Notes on band gap and mean nearest-neighbour distance in crystals of space group Cmcm that contain phosphorus

Calculated band gap and mean nearest-neighbour distance for 8 crystals of space group Cmcm that contain phosphorus (LDA, CP2K 2026.2).

| crystal | band gap (eV) | mean nearest-neighbour distance (Å) |
|---|---|---|
| B2SbP3 | 0.0 | 1.955 |
| CdAgPO4 | 0.9 | 1.745 |
| ZrP5 | 0.0 | 2.328 |
| NiP | 0.0 | 2.254 |
| ScB2P3 | 0.0 | 1.945 |
| CrPO4 | 0.6 | 1.597 |
| AlB2P3 | 0.4 | 1.900 |
| BiPO4 | 3.6 | 1.683 |

Taking only the 3 crystals that contain oxygen gives a mean band gap of 1.7 eV. All other entries give 0.1 eV. In crystals whose mean nearest-neighbour distance is larger, the band gap is mostly smaller. The trend fails for CdAgPO4 and CrPO4. Although the mean nearest-neighbour distance of CdAgPO4 is larger (1.745 Å, against 1.597 Å), its band gap is larger, at 0.9 eV against 0.6 eV. Band gaps from LDA are usually smaller than measured ones.